The table lists the substitution energy and change in volume per atom of 11 point defects in crystals that contain nickel, calculated with PBEsol in VASP.

| crystal | crystal structure | defect | substitution energy (eV) | change in volume (%) |
|---|---|---|---|---|
| NiPtSi2 | P4mm | Co-doped, cell of 32 atoms | -0.2 | -1.79 |
| NiSe | NiAs type | Co-doped, cell of 32 atoms | 0.2 | -0.33 |
| CoNiB2 | C2/m | Mn-doped, cell of 24 atoms | -0.6 | 0.04 |
| FeNiAs4 | R-3m | Co-doped, cell of 24 atoms | -0.3 | 0.21 |
| CaNi2Si | P6_3/mmc | Cu-doped, cell of 32 atoms | 0.4 | 0.39 |
| CaNi4Si2Pb | P-6m2 | Cu-doped, cell of 32 atoms | 0.6 | 0.42 |
| Co2NiSi6 | P-3m1 | Ga-doped, cell of 36 atoms | 0.8 | 0.71 |
| Ni3Sn2S2 | R-3m | Cl-doped, cell of 28 atoms | 0.6 | 0.79 |
| CoNi3Si2 | Pmc2_1 | Ge-doped, cell of 24 atoms | 0.9 | 1.01 |
| CoNi | WC type | Ir-doped, cell of 36 atoms | 0.2 | 1.34 |
| NiO | R-3m | Au-doped, cell of 28 atoms | 3.1 | 3.22 |

No crystal here exceeds Au-doped NiO in change in volume per atom, and none falls below Co-doped NiPtSi2. As a tendency, the substitution energy is higher in those crystals whose change in volume per atom is larger. Compare Ir-doped CoNi and Cu-doped CaNi4Si2Pb: the first has the larger change in volume per atom, 1.34 % against 0.42 %, but its substitution energy is lower, 0.2 eV against 0.6 eV. Energies of the neutral defects are referred to the pure elements, with which the atoms are exchanged.